Computed Young's modulus, density and volume per atom for crystals of space group Cm

The table lists the Young's modulus, density and volume per atom of 8 crystals of space group Cm, calculated with PET-OMAD-S+D3(BJ) in UPET. The mean atomic mass is taken from the formulas. It is not an output of the calculations.

```
crystal      Young's modulus (GPa)  mean atomic mass (u)  density (g/cm³)  volume per atom (Å³)
Al3GaTeSe3                      51                    64              4.4                  24.5
BiSb5Te6Se3                     54                   121              7.1                  28.3
K4I2BrCl                        20                    66              3.1                  35.1
YSc3InN5                       315                    41              5.8                  11.8
Si5SnC6                        353                    28              4.2                  11.0
Y4ScInN6                       278                    50              6.3                  13.2
ScGa2In3P6                      65                    60              4.3                  22.9
MgZn2Si3N6                     229                    27              4.3                  10.4
```

In most cases, the higher the Young's modulus, the smaller the volume per atom. The trend does not hold for YSc3InN5 and MgZn2Si3N6, among others: YSc3InN5 has the higher Young's modulus of the two (315 GPa against 229 GPa) but a larger volume per atom (11.8 Å³ against 10.4 Å³). K4I2BrCl sits at the bottom of the Young's modulus range with 20 GPa, and Si5SnC6 at the top with 353 GPa. The 3 crystals that contain nitrogen have a mean Young's modulus of 274 GPa, the others one of 109 GPa.